# Computed values of formation energy, Poisson's ratio and longitudinal speed of sound for crystals that contain bromine

Every value in the table below is a calculated one: VASP was used with PBEsol to obtain the formation energy, Poisson's ratio and longitudinal speed of sound of 13 crystals that contain bromine.

\begin{tabular}{lrrrr}
\hline
crystal & structure & formation energy (eV/atom) & Poisson's ratio & longitudinal speed of sound (km/s) \\
\hline
NaLi3Br4 & Pm-3m & -1.6483 & 0.243 & 3.739 \\
Cs4IBr3 & Im-3m & -1.8357 & 0.248 & 2.410 \\
CsGeI2Br & P4/mmm & -1.0786 & 0.258 & 2.933 \\
Sr2H2BrCl & P4mm & -1.5673 & 0.259 & 4.154 \\
Li2H4BrClO2 & P2\_1/m & -1.3984 & 0.262 & 4.574 \\
Cs3BrCl2 & P-3m1 & -1.9574 & 0.262 & 2.668 \\
Cs2TeBr6 & Fm-3m & -1.2577 & 0.265 & 2.114 \\
CsK3Br4 & Pm-3m & -1.8347 & 0.288 & 2.793 \\
TiBr2 & fluorite & -0.9552 & 0.296 & 4.223 \\
RbPb2AsBr2 & P-6m2 & -0.8496 & 0.307 & 2.772 \\
NaAgBr2 & R-3m & -1.0174 & 0.350 & 3.091 \\
Ag4I3Br & Pm-3m & -0.3185 & 0.373 & 3.045 \\
Au4BrN & P-43m & 0.5673 & 0.482 & 2.719 \\
\hline
\end{tabular}

If you sort the table by Poisson's ratio, you will find that a higher Poisson's ratio generally means a higher formation energy. CsK3Br4 and CsGeI2Br are an example that does not fit. Although the Poisson's ratio of CsK3Br4 is higher (0.288, versus 0.258 for CsGeI2Br), its formation energy is lower (-1.8347 eV/atom, versus -1.0786 eV/atom). The formation energy is highest for Au4BrN (0.5673 eV/atom) and lowest for Cs3BrCl2 (-1.9574 eV/atom).